### Results for crystals that contain gallium: elastic constant C44, linear thermal expansion coefficient at 300 K and minimum optical phonon frequency

The table lists elastic constant C44, linear thermal expansion coefficient at 300 K and minimum optical phonon frequency for 14 crystals that contain gallium, all calculated with PET-OMAD-S in UPET 0.3.1.

```
crystal	structure	C44 (GPa)	linear thermal expansion at 300 K (×10⁻⁶/K)	min. optical phonon at Γ (cm⁻¹)
GaP	wurtzite	37.10	6.15	69
Ga3P2N	P3m1	44.22	6.84	67
GaBSb2	P-4m2	48.00	5.36	80
Ga3AlAs4	P-4m2	48.37	5.81	64
Ga3InP4	I-42m	50.30	4.76	77
GaInO2	R-3m	58.04	8.58	62
Li2GaRh	F-43m	61.65	14.49	183
TiGa3	I4/mmm	66.95	14.12	113
GaB2SbAs2	I-4m2	73.03	5.09	89
Ga3AsN2	I-4m2	77.70	5.63	98
TiGaCu2	Heusler	78.21	16.45	140
AlGaRu2	Heusler	117.35	9.51	159
AlGaCo2	Heusler	132.20	10.80	225
AlGa2N3	I-4m2	145.27	3.85	166
```

The elastic constant C44 ranged from 37.10 GPa for GaP to 145.27 GPa for AlGa2N3. A tendency showed between elastic constant C44 and minimum optical phonon frequency: the two mostly rose together.

GaInO2 and GaP did not fit the tendency. GaInO2 had the higher elastic constant C44, 58.04 GPa against 37.10 GPa, and still the lower minimum optical phonon frequency, 62 cm⁻¹ against 69 cm⁻¹. Ga3AsN2 and Li2GaRh were a further exception: Ga3AsN2 had the higher elastic constant C44 (77.70 GPa against 61.65 GPa), yet its minimum optical phonon frequency was lower than that of Li2GaRh (98 cm⁻¹ against 183 cm⁻¹). Averaged over the 4 crystals that contain aluminium, the elastic constant C44 was 110.80 GPa. For the rest it was 59.52 GPa.